## Log entry: band gap and volume per atom of crystals that contain strontium

Table of band gap and volume per atom for 13 crystals that contain strontium. The calculations were done in VASP 6.6.1 with r2SCAN. The mean atomic mass doesn't depend on the calculations at all. It follows from the formula.

| crystal | structure | mean atomic mass (u) | band gap (eV) | volume per atom (Å³) |
|---|---|---|---|---|
| Sr2TaInO6 | Fm-3m | 57 | 4.85 | 13.72 |
| SrHBr | P4/nmm | 56 | 4.26 | 21.83 |
| BaSrZr2O6 | Pmma | 50 | 3.92 | 14.44 |
| BaSrCaWO6 | I-4 | 54 | 3.46 | 14.44 |
| BaSrZnWO6 | F-43m | 57 | 3.35 | 13.06 |
| Sr3HfSn2O9 | P4/mmm | 55 | 2.74 | 13.58 |
| Sr3Hf2TiO9 | P4/mmm | 54 | 2.29 | 13.26 |
| SrCaTe2 | R-3m | 96 | 2.04 | 35.13 |
| Ba3SrH6Se12N2 | P-6 | 62 | 0.31 | 23.97 |
| SrVInO4 | I4mm | 45 | 0.00 | 13.15 |
| SrFe2As2 | I4/mmm | 70 | 0.00 | 17.99 |
| RbSrAu10 | P6/mmm | 179 | 0.00 | 21.65 |
| Sr2TiNbO6 | P4/mmm | 41 | 0.00 | 12.61 |

Volume per atom and mean atomic mass tend to go up together here: where the volume per atom is larger, the mean atomic mass is mostly higher as well. Compare BaSrZr2O6 with BaSrZnWO6: volume per atom is 14.44 Å³ and 13.06 Å³, mean atomic mass is 50 u and 57 u. So BaSrZr2O6 has the larger volume per atom but the lower mean atomic mass. On average, the volume per atom is 13.53 Å³ for the 8 crystals that contain oxygen and 24.11 Å³ for the others. SrCaTe2 comes out with the largest volume per atom, 35.13 Å³. The smallest volume per atom belongs to Sr2TiNbO6, at 12.61 Å³. For SrHBr and RbSrAu10 the volume per atom is close, 21.83 Å³ against 21.65 Å³. The mean atomic mass is not: 56 u against 179 u.